Calculated values for crystals of space group I-4m2 that contain germanium, elastic constant C44 and lattice parameter a

This memo covers 10 crystals of space group I-4m2 that contain germanium. Their elastic constant C44 and lattice parameter a come from GFN1-xTB calculations run in tblite 0.8.0 and are given in the table that follows.

| crystal | C44 (GPa) | a (Å) |
|---|---|---|
| Si2GeSn3 | 26.4 | 4.3285 |
| Ge4Sn | 34.0 | 4.1813 |
| Si2Ge3Sn | 36.0 | 4.1182 |
| Si4Ge5Pb | 36.1 | 4.1039 |
| Si4GeSn | 36.5 | 4.0870 |
| Si4Ge5Sn | 39.2 | 4.0820 |
| TaSi4Ge5 | 12.7 | 3.8982 |
| Ge4C | 44.9 | 3.7994 |
| Si4Ge2PbC3 | 79.7 | 3.5826 |
| Si4GeC5 | 167.4 | 3.1885 |

The table shows an inverse tendency between elastic constant C44 and lattice parameter a. A higher elastic constant C44 mostly comes with a smaller lattice parameter a. A counterexample: Si2Ge3Sn (elastic constant C44 36.0 GPa, lattice parameter a 4.1182 Å) and TaSi4Ge5 (elastic constant C44 12.7 GPa, lattice parameter a 3.8982 Å). The elastic constant C44 of Si2Ge3Sn is higher, yet its lattice parameter a is larger. The 3 crystals that contain carbon have a mean lattice parameter a of 3.5235 Å. The others average 4.1142 Å. Of the crystals listed, Si2GeSn3 has the largest lattice parameter a (4.3285 Å) and Si4GeC5 has the smallest lattice parameter a (3.1885 Å).